Calculations with PET-MAD-S 1.6 in UPET give the density and volume per atom of the 8 crystals of space group C2/m listed here. The mean atomic mass requires no calculation beyond the formula, so it is not a computed result.

```
crystal        density (g/cm³)  mean atomic mass (u)  volume per atom (Å³)
HfW2SnS8                 5.913                 76.78                 21.56
WAs2                    10.774                111.23                 17.14
TaW7                    18.851                183.48                 16.16
Ti2SiGe                  5.359                 49.11                 15.22
Ga4GeO8                  5.631                 36.89                 10.88
ZrHfSi2Ge4O16            6.204                 36.35                  9.73
Li2CO3                   2.302                 12.31                  8.88
Si3SnO8                  5.221                 27.58                  8.77
```

Of the crystals in the table, HfW2SnS8 has the largest volume per atom at 21.56 Å³, and Si3SnO8 has the smallest, at 8.77 Å³. There is a tendency for a higher mean atomic mass to go with a larger volume per atom. The trend does not hold everywhere. Compared with HfW2SnS8, TaW7 has a higher mean atomic mass (183.48 u against 76.78 u), but its volume per atom is smaller (16.16 Å³ against 21.56 Å³). Taking the 4 crystals that contain oxygen as a group, their mean volume per atom is 9.57 Å³. The remaining crystals average 17.52 Å³.